Table of substitution energy and density of states near the Fermi level, niobium-doped crystals that contain carbon

The table lists the substitution energy and density of states near the Fermi level of 8 niobium-doped crystals that contain carbon. All values were calculated with PBEsol in VASP.

| crystal | crystal structure | defect | substitution energy (eV) | DOS within 0.4 eV of the Fermi level (states/eV per atom) |
|---|---|---|---|---|
| Ti3Ta3Al2C4 | P3m1 | Nb-doped, cell of 48 atoms | 0.435 | 0.337 |
| Hf3C2N | I4/mmm | Nb-doped, cell of 30 atoms | 1.339 | 0.204 |
| SrScB4C4 | P4/m | Nb-doped, cell of 40 atoms | 2.066 | 0.107 |
| ZrWC2 | R-3m | Nb-doped, cell of 28 atoms | 1.059 | 0.318 |
| Hf3TiAl2C2 | P3m1 | Nb-doped, cell of 32 atoms | 0.090 | 0.337 |
| HfTaC2 | R-3m | Nb-doped, cell of 28 atoms | 0.141 | 0.273 |
| Hf2CO | R-3m | Nb-doped, cell of 28 atoms | 1.104 | 0.284 |
| TiMoC2 | R-3m | Nb-doped, cell of 28 atoms | -1.103 | 0.345 |

Top of the range in density of states near the Fermi level: Nb-doped TiMoC2, 0.345 states/eV per atom. Bottom: Nb-doped SrScB4C4, 0.107 states/eV per atom. A higher substitution energy usually goes with a lower density of states near the Fermi level in this table. The trend fails for Nb-doped ZrWC2 against Nb-doped HfTaC2. Substitution energy: 1.059 eV and 0.141 eV. Density of states near the Fermi level: 0.318 states/eV per atom and 0.273 states/eV per atom. The density of states near the Fermi level of Nb-doped ZrWC2 is higher despite the higher substitution energy. Split the table by whether the crystals contain titanium. The 3 that do have a mean density of states near the Fermi level of 0.340 states/eV per atom. The others have 0.237 states/eV per atom. The defects carry no charge. Atoms added or removed are exchanged with the pure elements.